Below are the formation energies of 9 crystals that contain niobium, as calculated using PBEsol in VASP. The mean atomic mass is derived from the formula, not from the calculations.

```json
[
  {"crystal": "YNb (CsCl type)", "mean atomic mass (u)": 90.9, "formation energy (eV/atom)": 0.59},
  {"crystal": "NbBiTe4 (Pmn2_1)", "mean atomic mass (u)": 135.4, "formation energy (eV/atom)": -0.20},
  {"crystal": "TiNb2Ru3 (P-3m1)", "mean atomic mass (u)": 89.5, "formation energy (eV/atom)": -0.35},
  {"crystal": "NbAgS3 (R3c)", "mean atomic mass (u)": 59.4, "formation energy (eV/atom)": -0.54},
  {"crystal": "HfTa3Nb2N6 (P3m1)", "mean atomic mass (u)": 82.6, "formation energy (eV/atom)": -1.27},
  {"crystal": "Hf2Ta3NbN6 (P-6m2)", "mean atomic mass (u)": 89.7, "formation energy (eV/atom)": -1.50},
  {"crystal": "TiNbN2 (P4/nmm)", "mean atomic mass (u)": 42.2, "formation energy (eV/atom)": -1.58},
  {"crystal": "LaNbGe2O8 (I-4m2)", "mean atomic mass (u)": 42.1, "formation energy (eV/atom)": -2.33},
  {"crystal": "Ta3NbO8 (Cm)", "mean atomic mass (u)": 63.6, "formation energy (eV/atom)": -2.64}
]
```

The highest formation energy belongs to YNb (0.59 eV/atom) and the lowest to Ta3NbO8 (-2.64 eV/atom). On the whole, crystals with a higher formation energy also have a higher mean atomic mass. NbAgS3 and Hf2Ta3NbN6 are an exception: the formation energy of NbAgS3 is higher (-0.54 eV/atom against -1.50 eV/atom), but its mean atomic mass of 59.4 u is lower than that of Hf2Ta3NbN6 (89.7 u). The 3 crystals that contain tantalum have a mean formation energy of -1.80 eV/atom, against -0.73 eV/atom for the remainder.